**Calculated values: formation energy and mean nearest-neighbour distance of crystals that contain phosphorus**

The table below lists formation energy and mean nearest-neighbour distance for 18 crystals that contain phosphorus, calculated with PBEsol in VASP 6.6.1. Mean atomic mass is fixed by composition and is listed for reference, not as a result. Not all of these crystals are necessarily makeable. The calculations don't address that, and some exist only on paper.

```
crystal,structure,formation energy (eV/atom),mean nearest-neighbour distance (Å),mean atomic mass (u)
NiP2O6,P-31m,-1.813,1.7439,24
TaNbP2,P1,-1.065,2.5149,84
Y2AlP3,P-6m2,-1.012,2.7090,50
Al3GaPN3,Pm,-0.884,1.9593,28
BaHgP,P6_3/mmc,-0.617,2.8949,123
NaLiFe2P2,P4mm,-0.607,2.3879,34
NaBeP,P6_3/mmc,-0.446,2.4234,21
Na2Co3P2Cl2,C2/c,-0.424,2.3671,40
Al4SbP3,P-43m,-0.400,2.4238,40
Mg3Ag2P2Te,P4/mmm,-0.320,2.7785,60
AlGaIn2As2P2,Pmm2,-0.293,2.4505,67
Al2InBP4,Cm,-0.213,2.1996,38
AlIn3PN3,Pm,-0.185,2.0966,56
Ga2In2SbP3,Cmm2,-0.181,2.4657,73
CdNi3P,Pm-3m,-0.096,2.2384,64
GaIn5Sb3P3,Pm,-0.093,2.5874,92
AlIn4P4N,R3m,-0.089,2.3952,62
AlSb6As3P4,R3m,0.123,2.5761,79
```

Crystals with a higher mean atomic mass tend to have a larger mean nearest-neighbour distance as well, though not without exceptions. AlIn3PN3 and NaBeP do not fit the tendency. The mean atomic mass of AlIn3PN3 is higher (56 u against 21 u), while its mean nearest-neighbour distance is smaller (2.0966 Å against 2.4234 Å).